The following table gives calculated values of change in volume per atom and distance to the site's neighbours for 13 point defects in crystals that contain sulfur. The calculations were carried out in the unnamed code at the PBEsol level.

```
crystal,crystal structure,defect,change in volume (%),mean distance to neighbours (Å)
CdAg2SnSeS3,Cm,"Mg-doped, cell of 32 atoms",0.8,2.50
TaInSe2S2,P2_1/c,6.25% As,0.7,2.60
ZnS,P6_3mc,16.7% Pt,-0.5,2.33
Cu2AgPS4,I-42m,"Hg-doped, cell of 32 atoms",3.7,2.54
CuInS2,I-42d,"C-doped, cell of 32 atoms",-2.5,2.04
Mg3Pb4Se4S3,R3m,25% Sn,-1.0,2.95
SrCu2SiS4,I-42m,"In-doped, cell of 32 atoms",1.7,2.42
Cu3AsS4,I-42m,"Br-doped, cell of 32 atoms",1.9,2.60
TlS,I4/mcm,"Pb-doped, cell of 32 atoms",-2.1,3.23
Ir3S8,R-3,"As-doped, cell of 33 atoms",0.1,2.41
OsS2,Pa-3,"N-doped, cell of 48 atoms",-1.1,2.18
Sc2S3,Fddd,"As-doped, cell of 40 atoms",0.3,2.68
MnZnS2,P4/mmm,"Fe-doped, cell of 32 atoms",-0.8,2.46
```

The values of distance to the site's neighbours give no useful indication of the change in volume per atom within this set of crystals. A close match in distance to the site's neighbours between Mg-doped CdAg2SnSeS3 and Hg-doped Cu2AgPS4, 2.50 Å compared with 2.54 Å, does not carry over to the change in volume per atom, which is 0.8 % for the former and 3.7 % for the latter.